The following table collects calculated values of the density of states near the Fermi level and net spin moment per atom for 8 sheets that contain chlorine. Each value was obtained with PBE+D3(BJ), as implemented in GPAW.

```
crystal	form	DOS within 0.2 eV of the Fermi level (states/eV per atom)	net moment per atom (μB)
ZrVAs2Cl2	2 layers	0.545	0.160
Ni2PBr2Cl	2 layers	0.358	0.184
VBrClO	2 layers	0.360	0.250
TiCl3	2 layers	0.671	0.250
VCl3	2 layers	0.958	0.500
Ca2FeClO3	2 layers	0.355	0.600
VClO	single layer	0.758	0.667
Fe2AsCl	single layer	0.410	1.200
```

The density of states near the Fermi level does not follow the net spin moment per atom in any evident way. The net spin moment per atom ranges from 0.160 μB for ZrVAs2Cl2 to 1.200 μB for Fe2AsCl.